**Crystals of four elements, calculated isotopically pure lattice thermal conductivity at 300 K and minimum optical phonon frequency**

The 6 crystals of four elements in the table come with their isotopically pure lattice thermal conductivity at 300 K and minimum optical phonon frequency. These are PBEsol results from the unnamed code. Note on the mass column: these values come from the formulas, not from the calculations.

| crystal | structure | lattice thermal conductivity at 300 K, single isotopes (W/(m K)) | min. optical phonon at Γ (cm⁻¹) | mean atomic mass (u) |
|---|---|---|---|---|
| ZnCdTeSe | Pmm2 | 5.87 | 44.7 | 96.09 |
| Ga3InAs2P2 | P3m1 | 14.72 | 39.1 | 66.97 |
| Zn3CdSeS3 | R3m | 12.13 | 63.0 | 60.46 |
| MgZnCd2O4 | Amm2 | 15.30 | 53.5 | 47.31 |
| Al3InAsP3 | Pmm2 | 26.57 | 69.9 | 45.45 |
| Al2GaInN4 | P3m1 | 86.31 | 82.2 | 36.82 |

On the whole, the mean atomic mass is lower in crystals whose minimum optical phonon frequency is higher. ZnCdTeSe and Ga3InAs2P2 go against this tendency. ZnCdTeSe has the higher minimum optical phonon frequency (44.7 cm⁻¹ against 39.1 cm⁻¹), but its mean atomic mass is higher (96.09 u against 66.97 u). Of all entries, Al2GaInN4 has the highest minimum optical phonon frequency, 82.2 cm⁻¹. Ga3InAs2P2 has the lowest one, 39.1 cm⁻¹.

Calculations of this kind do not show whether all of these crystals can be made. Some of them exist only on paper.